For 14 crystals of two elements, the maximum zone-centre phonon frequency without LO shift and mean nearest-neighbour distance were calculated with r2SCAN using the unnamed plane-wave code. The results are given in the table.

<table>
<tr><th>crystal</th><th>max. phonon at Γ, no LO shift (cm⁻¹)</th><th>mean nearest-neighbour distance (Å)</th></tr>
<tr><td>CdS (P6_3mc)</td><td>296</td><td>2.545</td></tr>
<tr><td>Nb3W (P4/mmm)</td><td>237</td><td>2.825</td></tr>
<tr><td>Au5Sn (R32)</td><td>133</td><td>2.930</td></tr>
<tr><td>TiO2 (C222_1)</td><td>1017</td><td>1.807</td></tr>
<tr><td>TaNb3 (P4/mmm)</td><td>213</td><td>2.859</td></tr>
<tr><td>SrF2 (P-62m)</td><td>392</td><td>2.493</td></tr>
<tr><td>ZrO2 (P2_1/c)</td><td>748</td><td>2.087</td></tr>
<tr><td>Ga2O3 (C2/m)</td><td>762</td><td>1.862</td></tr>
<tr><td>ZnTe (P6_3mc)</td><td>200</td><td>2.646</td></tr>
<tr><td>Al3Mo (I4/mmm)</td><td>388</td><td>2.671</td></tr>
<tr><td>WO3 (P4/ncc)</td><td>1078</td><td>1.818</td></tr>
<tr><td>In2Ni (I4/mcm)</td><td>201</td><td>2.707</td></tr>
<tr><td>Au3N (ReO3 type)</td><td>440</td><td>2.141</td></tr>
<tr><td>WC (WC type)</td><td>619</td><td>2.199</td></tr>
</table>

In general, the maximum zone-centre phonon frequency without LO shift is lower where the mean nearest-neighbour distance is larger. An exception is Nb3W: its mean nearest-neighbour distance is larger than that of ZnTe (2.825 Å against 2.646 Å), yet its maximum zone-centre phonon frequency without LO shift is higher (237 cm⁻¹ against 200 cm⁻¹). Of the crystals in the table, WO3 has the highest maximum zone-centre phonon frequency without LO shift (1078 cm⁻¹) and Au5Sn the lowest maximum zone-centre phonon frequency without LO shift (133 cm⁻¹).